Listed below are 6 crystals that contain oxygen with their volume per atom and elastic constant C33. All values were computed with MACE-MPA-0 using MACE 0.3.16.

| crystal | volume per atom (Å³) | C33 (GPa) |
|---|---|---|
| Na2TeO (P31m) | 23.4 | 62 |
| MgCd4O5 (I-4) | 15.9 | 112 |
| LaLu2ScO6 (P3m1) | 13.3 | 165 |
| ZnSiO3 (R-3c) | 11.2 | 133 |
| YScTi2O6 (P3m1) | 11.1 | 225 |
| Hf3Nb2O10 (I4/mmm) | 10.8 | 542 |

The volume per atom ranges from 10.8 Å³ for Hf3Nb2O10 to 23.4 Å³ for Na2TeO. Crystals with a larger volume per atom tend to have a lower elastic constant C33. Compare LaLu2ScO6 and ZnSiO3. The volume per atom is larger for LaLu2ScO6 (13.3 Å³) than for ZnSiO3 (11.2 Å³), while the elastic constant C33 is higher for LaLu2ScO6 (165 GPa) than for ZnSiO3 (133 GPa).